## Point defects in crystals that contain copper: maximum shift of a host atom and defect formation energy

For 17 point defects in crystals that contain copper, the table gives maximum shift of a host atom and defect formation energy. The values come from PET-MAD-S 1.6 calculations run in UPET 0.3.1.

| crystal | crystal structure | defect | max. shift of a host atom (Å) | defect formation energy (eV) |
|---|---|---|---|---|
| Mg3Cu3As4 | P-43m | Mg-on-Cu antisite, cell of 40 atoms | 0.331 | −0.8 |
| Al2CuSiN4 | P-6m2 | Al-on-Si antisite, cell of 32 atoms | 0.089 | −0.3 |
| GaCuO2 | P6_3/mmc | Li interstitial, cell of 33 atoms | 0.268 | 0.1 |
| Cu2AgSn | Cmcm | Ag-on-Cu antisite, cell of 32 atoms | 0.160 | 0.2 |
| CuAuSn2 | R3 | Cu vacancy (site 2 of 3), cell of 23 atoms | 0.095 | 0.4 |
| Cu4SnP10 | R3m | Cu vacancy (3-fold site), cell of 29 atoms | 0.121 | 1.1 |
| In2CuAgTe2Se2 | C2 | Se interstitial, cell of 33 atoms | 1.350 | 1.2 |
| Al6Cu | C2/m | B interstitial, cell of 36 atoms | 0.188 | 1.2 |
| LuCu5 | F-43m | Cu vacancy (16-fold site), cell of 23 atoms | 0.029 | 1.2 |
| CuPd3 | I4/mmm | Pd vacancy (site 1 of 2), cell of 31 atoms | 0.092 | 1.3 |
| Al2Cu | I4/mcm | Al vacancy, cell of 23 atoms | 0.151 | 1.4 |
| CuAsS | Pnma | Cu interstitial, cell of 25 atoms | 0.108 | 1.4 |
| SrCuSb | P6_3/mmc | Cu interstitial, cell of 25 atoms | 0.560 | 1.5 |
| CuIr | WC type | Ir vacancy, cell of 35 atoms | 0.054 | 1.7 |
| YCu | CsCl type | Cu-on-Y antisite, cell of 32 atoms | 0.437 | 1.9 |
| CuPt | R-3m | Pt vacancy, cell of 31 atoms | 0.057 | 2.1 |
| Cu | fcc | Cu interstitial, cell of 28 atoms | 0.339 | 4.6 |

Across these crystals, knowing the maximum shift of a host atom says little about the defect formation energy.